Below are the density of states near the Fermi level and lattice parameter c of 7 crystals of space group P4/nmm. They come from optB86b-vdW calculations in VASP.

```
crystal   DOS within 0.2 eV of the Fermi level (states/eV per atom)   c (Å)
Mn2Ni                                                         1.386  10.553
NiRu2                                                         1.269  10.845
Co2Ni                                                         1.120  10.454
TiAl                                                          0.955   8.241
ThAl2Au2                                                      0.410  10.362
ThPt2Si2                                                      0.332   9.776
NaZnSb                                                        0.116   7.408
```

Mn2Ni has the highest density of states near the Fermi level, 1.386 states/eV per atom. NaZnSb has the lowest density of states near the Fermi level, 0.116 states/eV per atom. In most cases, a larger lattice parameter c goes with a higher density of states near the Fermi level. NiRu2 and Mn2Ni go against this trend. The lattice parameter c of NiRu2 is larger (10.845 Å against 10.553 Å). Yet its density of states near the Fermi level is lower: 1.269 states/eV per atom against 1.386 states/eV per atom. Compare Co2Ni and ThAl2Au2. Their lattice parameters c, 10.454 Å and 10.362 Å, are almost equal. Their densities of states near the Fermi level, 1.120 states/eV per atom and 0.410 states/eV per atom, are clearly different. The 3 crystals that contain nickel have a mean density of states near the Fermi level of 1.258 states/eV per atom. The others have a mean of 0.453 states/eV per atom.